### Crystals of space group R-3m: volume per atom, minimum direct gap and density

The table lists the volume per atom, minimum direct gap and density of 19 crystals of space group R-3m, calculated with PBEsol in Quantum ESPRESSO. Mean atomic masses were taken from the formulas and did not come from the calculations.

| crystal | volume per atom (Å³) | minimum direct gap (eV) | density (g/cm³) | mean atomic mass (u) |
|---|---|---|---|---|
| SnPbTe2 | 32.11 | 0.2 | 7.51 | 145 |
| SnPb4Te3S2 | 29.56 | 0.2 | 7.83 | 139 |
| CdHgO2 | 16.36 | 0.4 | 8.76 | 86 |
| MgCdSe2 | 21.39 | 0.7 | 5.72 | 74 |
| NaCoO2 | 9.31 | 0.8 | 5.08 | 28 |
| K4CdSb2 | 42.99 | 0.9 | 2.83 | 73 |
| InAuS2 | 23.44 | 1.0 | 6.66 | 94 |
| TiCdN2 | 11.15 | 1.1 | 7.01 | 47 |
| GaP | 20.20 | 1.1 | 4.14 | 50 |
| Y2ScAlN4 | 12.00 | 1.2 | 5.29 | 38 |
| Sr2HN | 19.17 | 1.8 | 4.12 | 48 |
| B6O | 7.29 | 1.8 | 2.63 | 12 |
| ZrTiO4 | 9.97 | 1.8 | 5.64 | 34 |
| ScAgO2 | 13.48 | 2.7 | 5.69 | 46 |
| SrHgO2 | 19.89 | 2.9 | 6.68 | 80 |
| Sr2BBrN2 | 21.13 | 2.9 | 3.85 | 49 |
| Zr3HfO8 | 10.77 | 3.7 | 7.46 | 48 |
| K5Br2Cl3 | 31.91 | 4.5 | 2.40 | 46 |
| KHF2 | 16.92 | 7.0 | 1.92 | 20 |

A larger volume per atom generally went together with a higher mean atomic mass. K5Br2Cl3 and CdHgO2 did not follow this tendency. K5Br2Cl3 had the larger volume per atom of the two (31.91 Å³ against 16.36 Å³), but its mean atomic mass of 46 u was lower than the 86 u of CdHgO2. KHF2 and Zr3HfO8 formed a further exception: KHF2 had the larger volume per atom of the two (16.92 Å³ against 10.77 Å³), yet its mean atomic mass of 20 u was lower than the 48 u of Zr3HfO8. The largest volume per atom was found for K4CdSb2, at 42.99 Å³. The smallest volume per atom belonged to B6O, at 7.29 Å³. The volume per atom of SnPbTe2 (32.11 Å³) was close to that of K5Br2Cl3 (31.91 Å³). Their mean atomic mass, however, was clearly different, at 145 u and 46 u.